The densities of crystals of space group P4/mmm

We calculated the densities of 11 crystals of space group P4/mmm. The method was PBEsol, and the program was the unnamed code. The results fill the table below. No calculation went into the mean atomic mass. The formula determines it.

\begin{tabular}{lrr}
\hline
crystal & density (g/cm³) & mean atomic mass (u) \\
\hline
Be & 1.4 & 9.01 \\
LaAl2Ru2Si & 6.2 & 70.52 \\
MnPt & 14.5 & 125.01 \\
Al3Cu & 4.1 & 36.12 \\
AlFe3B & 6.4 & 41.07 \\
NbRh & 10.6 & 97.91 \\
K & 0.8 & 39.10 \\
NiPt & 16.4 & 126.89 \\
CsPbCl3 & 4.2 & 89.29 \\
H & 0.2 & 1.01 \\
TaVN2 & 11.2 & 64.98 \\
\hline
\end{tabular}

Sort the crystals by density, and the mean atomic mass mostly climbs along with it. Not every crystal fits. AlFe3B has a higher density than CsPbCl3, 6.4 g/cm³ against 4.2 g/cm³. Yet its mean atomic mass is lower, 41.07 u against 89.29 u. The volume per atom of CsPbCl3 is 35.57 Å³. For AlFe3B it is 10.73 Å³. This is why CsPbCl3 ends up less dense than AlFe3B, even though its atoms weigh more. The density ranges from 0.2 g/cm³ for H up to 16.4 g/cm³ for NiPt.